For 13 films with (110) faces, the electron affinity and band gap were computed with PBE+D3 in CP2K, and the results appear in the table. All crystal structures had been relaxed beforehand using PBE.

```
crystal	crystal structure	film	electron affinity (eV)	band gap (eV)
AlN(110)	zinc blende	12.4 Å	2.94	2.775
InCuSe2(110)	I-42d	4.2 Å	4.05	1.191
AlAs(110)	zinc blende	14.2 Å	4.51	0.877
NaLaO2(110)	I4_1/amd	6.8 Å	1.70	1.899
Si2GeC(110)	Pmc2_1	15.1 Å	4.22	0.646
Sb4Te3Se3(110)	C2/m	14.0 Å	4.32	0.610
Cs2GaAgF6(110)	Fm-3m	6.4 Å	3.57	2.793
LiCuO(110)	I4/mmm	12.0 Å	2.41	1.520
Cs2LiCl3(110)	Cmcm	4.2 Å	1.34	4.526
AgPS3(110)	C2/m	17.0 Å	4.31	1.431
BaSe(110)	rock salt	4.7 Å	1.80	2.464
MgTe(110)	zinc blende	20.7 Å	2.97	2.087
GeSnO4(110)	I4_1md	9.4 Å	6.69	1.363
```

- Where the band gap was larger, the electron affinity was usually smaller.
- A counterexample came from Cs2GaAgF6(110) and NaLaO2(110): with 2.793 eV the band gap of Cs2GaAgF6(110) was larger than the 1.899 eV of NaLaO2(110), but its electron affinity of 3.57 eV was larger than 1.70 eV.
- No crystal in the table exceeded the band gap of Cs2LiCl3(110), which came to 4.526 eV, and none fell below the 0.610 eV of Sb4Te3Se3(110).